### Table of density of states near the Fermi level, Fermi velocity and mean nearest-neighbour distance for crystals that contain aluminium

We ran PBE calculations in GPAW 26.7.0 on 10 crystals that contain aluminium, and the table shows the resulting density of states near the Fermi level, Fermi velocity and mean nearest-neighbour distance. The mean atomic mass in the table was not calculated but simply worked out from each formula.

| crystal | structure | DOS within 0.2 eV of the Fermi level (states/eV per atom) | mean Fermi velocity (×10⁵ m/s) | mean atomic mass (u) | mean nearest-neighbour distance (Å) |
|---|---|---|---|---|---|
| Al2Ni | P-3m1 | 0.420 | 5.8 | 37.55 | 2.48 |
| TiAlCoNi | P4mm | 0.971 | 2.6 | 48.12 | 2.52 |
| TiAlCoCu | Pmmm | 0.801 | 3.2 | 49.33 | 2.53 |
| AlCu | Pmmn | 0.255 | 8.5 | 45.26 | 2.54 |
| Al2Pt | antifluorite | 0.396 | 10.0 | 83.01 | 2.58 |
| AlCu2Pt | C2/m | 0.304 | 8.3 | 87.29 | 2.59 |
| Al3Ni | I4/mmm | 0.506 | 6.8 | 34.91 | 2.72 |
| BaAlSi | P-6m2 | 0.545 | 4.4 | 64.13 | 2.86 |
| Al2Sn | CdI2 type | 0.485 | 13.5 | 57.56 | 2.91 |
| Sc2AlGa | Cmmm | 0.539 | 3.2 | 46.65 | 2.95 |

Of all the crystals in the table, Sc2AlGa has the largest mean nearest-neighbour distance at 2.95 Å, while Al2Ni has the smallest at 2.48 Å. No clear trend links the Fermi velocity to the mean nearest-neighbour distance in the data shown here.